# Crystals that contain fluorine, calculated maximum atomic spin moment and formation energy

The table lists the maximum atomic spin moment and formation energy of 7 crystals that contain fluorine, calculated with PBE+U in VASP 6.6.1.

```
crystal              max. spin moment of an atom (μB)  formation energy (eV/atom)
RbMnCoF6 (C2/m)                                  3.87                       -2.75
K2BaCo2F8 (R-3m)                                 2.74                       -2.94
Rb2V2OF10 (P2/c)                                 0.00                       -2.97
CsCrAgF6 (Imma)                                  2.87                       -2.57
Rb4MnCd3F12 (R-3m)                               4.66                       -2.76
LiZr2NiF11 (C2/m)                                1.86                       -3.65
BaLiMn2F11 (I4/mcm)                              2.95                       -2.93
```

As a rule, the formation energy is higher where the maximum atomic spin moment is larger. Rb4MnCd3F12 and CsCrAgF6 run against the tendency. Rb4MnCd3F12 has the larger maximum atomic spin moment, 4.66 μB against 2.87 μB, yet the lower formation energy, -2.76 eV/atom against -2.57 eV/atom.